**Sheets that contain tellurium compared by minimum direct gap, energy above the bulk and ionisation energy**

The table lists the minimum direct gap, energy above the bulk and ionisation energy of 15 sheets that contain tellurium, all calculated with LDA in CP2K 2026.2.

```
crystal              form  minimum direct gap (eV)  energy above the bulk (J/m²)  ionisation energy (eV)
Bi2TeSe2         2 layers                    0.659                          0.31                     5.6
Bi5SbTe9     single layer                    1.171                          0.29                     5.4
BiSbTeSe2        3 layers                    0.406                          0.33                     5.3
Bi2Te2Se         3 layers                    0.383                          0.27                     5.2
Bi2Te3           2 layers                    0.557                          0.30                     5.2
Al2TeSe          3 layers                    1.640                          0.15                     5.2
Bi2Sb2Te5S       2 layers                    0.455                          0.27                     5.1
Sn2BiSb3Te8  single layer                    0.793                          0.28                     5.1
Ga5InTe6         2 layers                    1.225                          0.16                     5.0
BiSbTe3          3 layers                    0.318                          0.31                     5.0
As2Te2S          2 layers                    0.916                          0.23                     5.0
PbSb2Te4         2 layers                    0.362                          0.31                     4.9
MoTe2            4 layers                    1.077                          0.25                     4.9
SnSb2Te4         2 layers                    0.320                          0.31                     4.8
GaTe             3 layers                    1.107                          0.15                     4.8
```

For the 7 crystals that contain antimony, the mean energy above the bulk comes to 0.30 J/m². The others average 0.23 J/m². A higher energy above the bulk usually comes with a smaller minimum direct gap here, with some exceptions. The trend fails for Bi2TeSe2 and Bi2Te2Se. Bi2TeSe2 leads in energy above the bulk, 0.31 J/m² to 0.27 J/m², and yet its minimum direct gap of 0.659 eV is larger than the 0.383 eV of Bi2Te2Se. A further case that does not fit is Bi5SbTe9 against As2Te2S. Here Bi5SbTe9 has the higher energy above the bulk, 0.29 J/m² to 0.23 J/m², but its minimum direct gap is larger, 1.171 eV to 0.916 eV.